## Table: maximum atomic spin moment, substitution energy, change in volume per atom and distance to the site's neighbours for sulfur-doped crystals that contain chlorine

Here I collect 6 sulfur-doped crystals that contain chlorine together with their maximum atomic spin moment, substitution energy, change in volume per atom and distance to the site's neighbours. All values come from my own r2SCAN calculations in VASP.

| crystal | crystal structure | defect | max. spin moment of an atom (μB) | substitution energy (eV) | change in volume (%) | mean distance to neighbours (Å) |
|---|---|---|---|---|---|---|
| MnH4Cl2O2 | C2/m | S-doped, cell of 36 atoms | 4.5 | 2.242 | −1.715 | 2.1975 |
| KFeCl4 | P2_1/c | S-doped, cell of 24 atoms | 3.9 | 2.540 | −0.716 | 2.1529 |
| CsCl | rock salt | S-doped, cell of 32 atoms | 0.5 | 3.652 | 0.333 | 3.5434 |
| NaCl | rock salt | S-doped, cell of 32 atoms | 0.5 | 3.775 | 0.726 | 2.8371 |
| SrCl2 | fluorite | S-doped, cell of 24 atoms | 0.5 | 3.652 | 0.390 | 3.0485 |
| CdHClO | P6_3mc | S-doped, cell of 32 atoms | 0.5 | 2.959 | 0.289 | 2.7163 |

If I compare two crystals from the table, the one with the higher substitution energy more often than not has the larger change in volume per atom. The change in volume per atom ranges from −1.715 % for S-doped MnH4Cl2O2 up to 0.726 % for S-doped NaCl. For the defect energies, atoms are exchanged with the pure elements, and the defects are neutral.